I run PBEsol calculations in GPAW for 8 films with (001) faces that contain oxygen, and the table shows the resulting ionisation energy, electron affinity and band gap. The geometries are those relaxed with PBE, a separate step with another method.

```
crystal        crystal structure                     film  ionisation energy (eV)  electron affinity (eV)  band gap (eV)
TiGe2O6(001)                  C2                    5.9 Å                   7.808                    5.03           2.78
ZrGeSO3(001)                   –   11 Å, S at the surface                   5.996                    5.02           0.98
ZrGeSeO3(001)                  –  11 Å, Se at the surface                   4.776                    4.58           0.19
ZnWO4(001)                  P2/c                    5.0 Å                   7.916                    4.32           3.59
WPbO4(001)                I4_1/a                    6.1 Å                   7.374                    3.86           3.52
SrCuO2(001)                 Cmcm                    8.0 Å                   3.987                    3.45           0.53
MgSiO3(001)                 C2/c                    9.9 Å                   6.187                    3.36           2.82
Ba2SnO4(001)              I4/mmm                   20.2 Å                   3.758                    1.45           2.31
```

The band gap and the ionisation energy mostly go together. A larger band gap usually comes with a higher ionisation energy. Ba2SnO4(001) and ZrGeSeO3(001) go against this: Ba2SnO4(001) has the larger band gap (2.31 eV against 0.19 eV), yet its ionisation energy is lower, 3.758 eV against 4.776 eV. ZrGeSeO3(001) has the smallest band gap, 0.19 eV, and ZnWO4(001) the largest, 3.59 eV.